## Band gap, linear thermal expansion coefficient at 300 K and elastic constant C11 across crystals that contain magnesium

The table below lists the band gap, linear thermal expansion coefficient at 300 K and elastic constant C11 of 6 crystals that contain magnesium, all calculated with PBEsol in VASP.

\begin{tabular}{lrrrr}
\hline
crystal & structure & band gap (eV) & linear thermal expansion at 300 K (×10⁻⁶/K) & C11 (GPa) \\
\hline
MgSnAs2 & I-42d & 0.47 & 3.3 & 69.8 \\
MgAgAs & half-Heusler & 0.00 & 18.3 & 79.2 \\
LiMgCdPd & F-43m & 0.00 & 17.5 & 88.2 \\
MgCuBi & half-Heusler & 0.00 & 17.0 & 100.5 \\
MgAgPdSn & F-43m & 0.00 & 21.1 & 112.5 \\
MgSiS3 & R-3 & 1.51 & 9.8 & 163.2 \\
\hline
\end{tabular}

Sorting by linear thermal expansion coefficient at 300 K tells little about elastic constant C11. The two look unrelated in this set. Of all the crystals here, MgSnAs2 has the lowest elastic constant C11, 69.8 GPa, and MgSiS3 the highest, 163.2 GPa.